Computed formation energy and volume per atom across crystals of space group Pmm2

For 18 crystals of space group Pmm2, the formation energy and volume per atom were calculated with LDA using VASP 6.6.1, and the table gives the results. No calculation enters the mean atomic mass, which the formula alone fixes.

```
crystal	formation energy (eV/atom)	volume per atom (Å³)	mean atomic mass (u)
TaNbNi12Mo2	-0.2652	11.4	73
Hf3SnO8	-3.4600	10.7	65
Cu3Au	0.0136	12.6	97
Nb3AlPtMo3	-0.2578	15.7	99
Cd4Te3S	-0.4164	30.6	108
InB3PN3	-0.2317	11.9	28
Mg3Ag4Pt4Pb	-0.2376	17.7	124
NaLiTa2O6	-2.9760	12.1	49
Hf3TiO8	-3.8020	10.3	59
FeCoNi2B4	-0.4151	7.6	34
Zr2Pt2Si3Ge	-0.7173	16.2	91
Nb3AlRhMo3	-0.1822	15.6	87
CoAg5Sn2	0.0809	16.6	104
Al3Ga3Sb4As2	-0.1832	26.2	77
CdSnTeSe	-0.3199	26.8	109
RbLiTa2O6	-2.9860	12.5	55
KLaTi2O6	-3.4966	11.5	37
Zr2TiSiO8	-3.3170	10.1	32
```

The volume per atom and the mean atomic mass mostly rise together across the table. The tendency fails for InB3PN3 and Hf3TiO8. Although InB3PN3 has the larger volume per atom, 11.9 Å³ against 10.3 Å³, its mean atomic mass of 28 u is lower than the 59 u of Hf3TiO8. The 6 crystals that contain oxygen have a mean volume per atom of 11.2 Å³, the others one of 17.4 Å³. The volume per atom barely differs between Cu3Au (12.6 Å³) and RbLiTa2O6 (12.5 Å³), while the mean atomic mass does: 97 u against 55 u. Of all entries, Cd4Te3S reaches the largest volume per atom (30.6 Å³) and FeCoNi2B4 the smallest (7.6 Å³).